For 12 crystals of space group Cm that contain tin, the table shows volume per atom and lattice parameter b. These are results of vdW-DF-C09 calculations run in SIESTA. The column of mean atomic mass needs no calculation, only the formula.

```
crystal	mean atomic mass (u)	volume per atom (Å³)	b (Å)
TiSn2TeSeS4	68.90	24.21	3.649
SiGe2Sn	73.01	25.56	4.160
SiSn	73.40	27.39	4.243
SnSeS	76.58	24.27	3.793
Ge2Sn2C	78.94	22.38	3.942
Si2GeSn5	90.29	29.98	4.388
Ni3Sn3Sb	93.42	17.95	4.053
Si3Sn4Pb	95.79	30.17	4.399
SiSn2Pb	118.18	32.87	4.506
SiSn4Pb3	140.57	35.88	4.659
GeSnBi4Te8	146.29	32.64	4.369
SnPb	162.95	38.87	4.773
```

The lattice parameter b and the volume per atom broadly rise together in this table. Ni3Sn3Sb and TiSn2TeSeS4 are an exception. The lattice parameter b of Ni3Sn3Sb, 4.053 Å, exceeds that of TiSn2TeSeS4, 3.649 Å, yet the volume per atom of Ni3Sn3Sb is smaller: 17.95 Å³ against 24.21 Å³. SnPb has the largest volume per atom in the table, at 38.87 Å³, and Ni3Sn3Sb the smallest, at 17.95 Å³. Taking the 4 crystals that contain lead, the volume per atom averages 34.45 Å³, against 25.55 Å³ for the remainder.